# Films that contain nickel: work function and net spin moment per atom

Calculations with PBE in the unnamed code supply the work function and net spin moment per atom of the 11 films that contain nickel shown below.

| crystal | crystal structure | film | work function (eV) | net moment per atom (μB) |
|---|---|---|---|---|
| FeNi4Pt2(11-20) | R-3m | 4.0 Å | 4.76 | 1.00 |
| V2Ni5Mo3Si5(110) | – | 10 Å, V at the surface | 4.59 | 0.36 |
| Co4Ni2Rh(11-20) | R3m | 5.1 Å | 4.42 | 1.38 |
| Fe3CoNiPd(010) | Amm2 | 3.7 Å | 4.59 | 1.97 |
| MnFeCoNi(110) | P4mm | 8.2 Å | 4.68 | 2.20 |
| Fe3Ni2(010) | Fmmm | 5.7 Å | 4.72 | 1.94 |
| Al5CoNi4(110) | P4/m | 13.7 Å | 4.26 | 0.02 |
| Ni2PdPt(110) | Pmmm | 4.3 Å | 5.23 | 0.60 |
| NiPt(100) | C2/m | 8.7 Å | 5.41 | 0.56 |
| HfCo2Ni2As2(001) | – | 8 Å, Co at the surface | 4.57 | 0.40 |
| FeNi2(001) | I4/mmm | 15.9 Å | 4.53 | 1.31 |

At the upper end of the range in net spin moment per atom stands MnFeCoNi(110), with 2.20 μB. At the lower end stands Al5CoNi4(110), with 0.02 μB. The values of the work function and those of the net spin moment per atom vary independently of one another, as far as this table shows. HfCo2Ni2As2(001) and FeNi2(001) have nearly the same work function (4.57 eV and 4.53 eV) but clearly different values of net spin moment per atom (0.40 μB and 1.31 μB). The 5 crystals that contain iron have a mean net spin moment per atom of 1.68 μB, while the remaining crystals have a mean of 0.55 μB.